How films that contain germanium compare in density of states near the Fermi level and work function

For 8 films that contain germanium, we calculated the density of states near the Fermi level and work function. The calculations used PBE and were carried out in GPAW 26.7.0 with local orbitals. A separate method, PBEsol, was used to relax the structures first.

```
crystal         crystal structure                     film  DOS within 0.2 eV of the Fermi level (states/eV per atom)  work function (eV)
Pt2Ge(10-10)                P-62m                   17.6 Å                                                        0.3                 5.1
CdGeAsP(11-20)                R3m                    6.2 Å                                                        0.3                 5.0
Cu2GeSe3(100)                Imm2                    6.0 Å                                                        0.4                 4.8
Si2GeC(11-20)                P3m1                    5.1 Å                                                        0.5                 4.9
GePb(0001)                      –  12 Å, Ge at the surface                                                        0.5                 4.7
ZrPtGe2(100)               Pmn2_1                    6.1 Å                                                        0.5                 4.4
PtGe2(100)                   Pnnm                   11.5 Å                                                        0.5                 4.7
HfTiSi3Ge(100)                 C2                    4.3 Å                                                        0.6                 4.2
```

Pt2Ge(10-10) has the largest work function in the table. The smallest belongs to HfTiSi3Ge(100). Look down the table, and a pattern appears. A larger work function generally goes with a lower density of states near the Fermi level. Compare Si2GeC(11-20) with Cu2GeSe3(100). The work function is 4.9 eV for Si2GeC(11-20) and 4.8 eV for Cu2GeSe3(100). The density of states near the Fermi level is 0.5 states/eV per atom for Si2GeC(11-20) and 0.4 states/eV per atom for Cu2GeSe3(100). So Si2GeC(11-20) has the larger work function but the higher density of states near the Fermi level.